Table of computed elastic constant C33 and density for crystals that contain tin

This table gives calculated values of the elastic constant C33 and density for 12 crystals that contain tin. The calculations used SevenNet-l3i5 and were carried out in SevenNet.

| crystal | structure | C33 (GPa) | density (g/cm³) |
|---|---|---|---|
| HfSnO4 | P-42_1m | 377 | 7.88 |
| SrHf2SnO6 | P4/mmm | 319 | 7.71 |
| CaSn2PbO6 | P4/mmm | 275 | 7.01 |
| Ni4GeSn | P-6m2 | 265 | 9.15 |
| Si2GeSnC2 | P3m1 | 164 | 4.82 |
| HfSnS4 | P-42_1m | 126 | 5.05 |
| SnPbSeO2 | P4/mmm | 109 | 7.70 |
| SiGeSn2 | P3m1 | 105 | 4.96 |
| SiSn | wurtzite | 98 | 4.32 |
| Si2Sn3C3 | P3m1 | 81 | 5.54 |
| GeSnPb2 | P3m1 | 73 | 7.18 |
| Co5Au4Sn3 | P3m1 | 42 | 12.10 |

Among the crystals in the table, HfSnO4 has the highest elastic constant C33, at 377 GPa, and Co5Au4Sn3 has the lowest elastic constant C33, at 42 GPa. The values given here reveal no systematic dependence of the elastic constant C33 on the density. SrHf2SnO6 and SnPbSeO2 have nearly the same density, 7.71 g/cm³ and 7.70 g/cm³, yet their elastic constants C33 differ clearly, at 319 GPa and 109 GPa. On average, the elastic constant C33 is 270 GPa for the 4 crystals that contain oxygen and 119 GPa for the others.

Whether each of these crystals can be made is not settled by calculations of this type, and some have so far been described only on paper.